Crystals that contain copper: volume per atom and density

For 12 crystals that contain copper, the volume per atom and density given below were calculated with PET-OMAD-S, using UPET.

```
crystal       structure  volume per atom (Å³)  density (g/cm³)
Cu3Pt             Fm-3m                 12.40           12.916
NiCuPdSn          F-43m                 14.10           10.227
Al2CuIr            Cmme                 13.23            9.722
Co2CuPtO4          P2/m                  9.82            9.308
Al3Cu4Ru3            Pm                 12.66            8.369
AlCu2Ag           F-43m                 13.45            8.085
LaCuSeO          P4/nmm                 17.54            7.037
GaCuO2             R-3m                 10.91            6.289
Sc2CuAg          P4/mmm                 18.00            6.027
In2CuAsSe2        I-4m2                 25.44            5.722
Al2Cu              C2/m                 14.15            4.597
CuCl        zinc blende                 18.48            4.448
```

- The largest and smallest values of the volume per atom are those of In2CuAsSe2 (25.44 Å³) and Co2CuPtO4 (9.82 Å³).
- A larger volume per atom tends to accompany a lower density, though not in every case.
- NiCuPdSn departs from this tendency: its volume per atom is larger than that of GaCuO2 (14.10 Å³ against 10.91 Å³), yet its density is higher (10.227 g/cm³ against 6.289 g/cm³).
- Density is the ratio of mean atomic mass to volume per atom, so the heavier atoms of NiCuPdSn (mean mass 86.8 u, against 41.3 u for GaCuO2) make it the denser crystal in spite of its larger volume per atom.